The table below holds 9 crystals of four elements. Its columns give the minimum optical phonon frequency, maximum zone-centre phonon frequency without LO shift and minimum direct gap. The values come from calculations with r2SCAN+rVV10 in the unnamed code. The mean atomic mass is not a calculated result. It follows directly from the formula.

```
crystal    structure  min. optical phonon at Γ (cm⁻¹)  max. phonon at Γ, no LO shift (cm⁻¹)  mean atomic mass (u)  minimum direct gap (eV)
CaZr2PbO6       Cmmm                           -113.3                                766.58                  52.6                     3.39
LaBiS2O       P4/nmm                            -78.8                                504.61                  85.6                     1.09
ScAlBN3         P3m1                            -71.7                               1055.85                  20.8                     3.14
RbKAl2Cl8       Cmmm                            -64.8                                406.17                  38.5                     4.44
WMoTe2Se2       P3m1                             15.0                                341.90                 115.5                     0.56
PtSnSeS3        P3m1                             23.9                                342.82                  81.5                     1.65
RbKAl2H8        Cmmm                             40.3                               1840.06                  15.5                     3.12
CdMoTeO6     P-42_1m                             46.0                                967.17                  48.0                     3.54
Li2NbBiO6        R-3                            119.3                                779.05                  41.2                     2.24
```

The highest maximum zone-centre phonon frequency without LO shift in the table is that of RbKAl2H8. The lowest is that of WMoTe2Se2. A higher mean atomic mass usually means a lower maximum zone-centre phonon frequency without LO shift in this table. The link is a tendency, not an exact one. CaZr2PbO6 and RbKAl2Cl8 do not fit the tendency. CaZr2PbO6 has a higher mean atomic mass (52.6 u, against 38.5 u for RbKAl2Cl8). Its maximum zone-centre phonon frequency without LO shift is higher all the same (766.58 cm⁻¹, against 406.17 cm⁻¹). Among the crystals that contain aluminium, 3 in all, the mean maximum zone-centre phonon frequency without LO shift is 1100.69 cm⁻¹. Among the remaining ones it is 617.02 cm⁻¹. Read the negative entries in this table as imaginary phonon frequencies. Such frequencies indicate that the crystal is not stable in the given structure.